For 8 crystals that contain carbon, the mean nearest-neighbour distance, density of states near the Fermi level and density were calculated with VASP 6.6.1 at the AM05 level and are given in the table. The mean atomic mass given in the table is obtained from the formula, not from the calculations.

| crystal | structure | mean nearest-neighbour distance (Å) | DOS within 0.2 eV of the Fermi level (states/eV per atom) | density (g/cm³) | mean atomic mass (u) |
|---|---|---|---|---|---|
| SiC | Pm | 1.736 | 0.21 | 3.28 | 20.05 |
| TiInCN | P4/mmm | 2.209 | 0.33 | 6.81 | 47.18 |
| Nb2CS | P6_3/mmc | 2.298 | 0.41 | 7.08 | 57.47 |
| TiGeSnC | P3m1 | 2.184 | 0.69 | 5.69 | 62.80 |
| ZrHfCN | P4/mmm | 2.286 | 0.23 | 10.25 | 73.93 |
| Hf2AlC | R-3m | 2.429 | 0.28 | 10.15 | 98.99 |
| Ge2Sn2Pb3C3 | R3m | 2.390 | 0.25 | 7.87 | 104.03 |
| Ta4AlGeC2 | P-6m2 | 2.319 | 0.36 | 12.58 | 105.93 |

There is a tendency for the mean atomic mass to be higher in crystals whose mean nearest-neighbour distance is larger. Hf2AlC has a larger mean nearest-neighbour distance than Ta4AlGeC2 (2.429 Å against 2.319 Å), but its mean atomic mass is lower (98.99 u against 105.93 u).